### Comparison of in-plane Young's modulus and mean nearest-neighbour distance across sheets that contain sulfur

This table collects the in-plane Young's modulus and mean nearest-neighbour distance of 10 sheets that contain sulfur. The values come from PET-OMat-S calculations carried out in UPET 0.3.1.

\begin{tabular}{lrr}
\hline
crystal & in-plane Young's modulus (N/m) & mean nearest-neighbour distance (Å) \\
\hline
ZrSnS4 & 57.3 & 2.5736 \\
HfSnSeS3 & 57.5 & 2.5843 \\
WSn3SeS7 & 60.6 & 2.5124 \\
Hf2SeS3 & 70.5 & 2.5711 \\
Ta3Se2S4 & 75.0 & 2.5078 \\
ZrTiS6 & 81.2 & 2.3006 \\
TiS3 & 88.1 & 2.2566 \\
Mo4Te4SeS3 & 88.9 & 2.5377 \\
NbWS4 & 97.2 & 2.4359 \\
WSeS & 116.9 & 2.4655 \\
\hline
\end{tabular}

No crystal in the table exceeds the in-plane Young's modulus of WSeS, which is 116.9 N/m. None falls below that of ZrSnS4, which is 57.3 N/m. The mean nearest-neighbour distance and the in-plane Young's modulus broadly move in opposite directions across the table. Compare WSeS and TiS3. The mean nearest-neighbour distance is larger for WSeS (2.4655 Å) than for TiS3 (2.2566 Å), while the in-plane Young's modulus is higher for WSeS (116.9 N/m) than for TiS3 (88.1 N/m). The 3 crystals that contain tin have a mean in-plane Young's modulus of 58.5 N/m, against 88.3 N/m for the others.